### Defect formation energy and density of states near the Fermi level in aluminium vacancies

The table lists the defect formation energy and density of states near the Fermi level of 8 aluminium vacancies, calculated with PBE in SIESTA.

<table>
<tr><th>crystal</th><th>crystal structure</th><th>defect</th><th>defect formation energy (eV)</th><th>DOS within 0.4 eV of the Fermi level (states/eV per atom)</th></tr>
<tr><td>CaAl2InAs</td><td>P3m1</td><td>Al vacancy (4-fold site), cell of 29 atoms</td><td>−0.34</td><td>0.34</td></tr>
<tr><td>AlCu</td><td>P4/mmm</td><td>Al vacancy, +1.5% biaxial strain in the (001) plane, cell of 31 atoms</td><td>0.39</td><td>0.30</td></tr>
<tr><td>AlGaAsN</td><td>P3m1</td><td>Al vacancy, cell of 35 atoms</td><td>0.52</td><td>0.13</td></tr>
<tr><td>Al4Ni</td><td>R-3m</td><td>Al vacancy (3-fold site), cell of 34 atoms</td><td>1.54</td><td>0.43</td></tr>
<tr><td>Al10CuPt4</td><td>I4/mmm</td><td>Al vacancy (site 1 of 3), cell of 29 atoms</td><td>2.35</td><td>0.39</td></tr>
<tr><td>Ti4AlCdC2</td><td>P-6m2</td><td>Al vacancy, cell of 31 atoms</td><td>2.92</td><td>0.65</td></tr>
<tr><td>V3Al</td><td>Pm-3n</td><td>Al vacancy, cell of 31 atoms</td><td>3.12</td><td>1.55</td></tr>
<tr><td>Ti2AlN</td><td>P6_3/mmc</td><td>Al vacancy, cell of 31 atoms</td><td>3.18</td><td>0.56</td></tr>
</table>

At 3.18 eV, the defect formation energy of the Al vacancy in Ti2AlN is the highest in the table. At −0.34 eV, that of the Al vacancy in CaAl2InAs is the lowest. Most crystals with a higher density of states near the Fermi level also have a higher defect formation energy, with some exceptions. The Al vacancy in CaAl2InAs and the Al vacancy in AlGaAsN go against this. The Al vacancy in CaAl2InAs has the higher density of states near the Fermi level (0.34 states/eV per atom against 0.13 states/eV per atom), yet its defect formation energy, −0.34 eV, is lower than that of the Al vacancy in AlGaAsN, 0.52 eV. The energies refer to neutral defects and to atoms taken from or returned to the pure elements.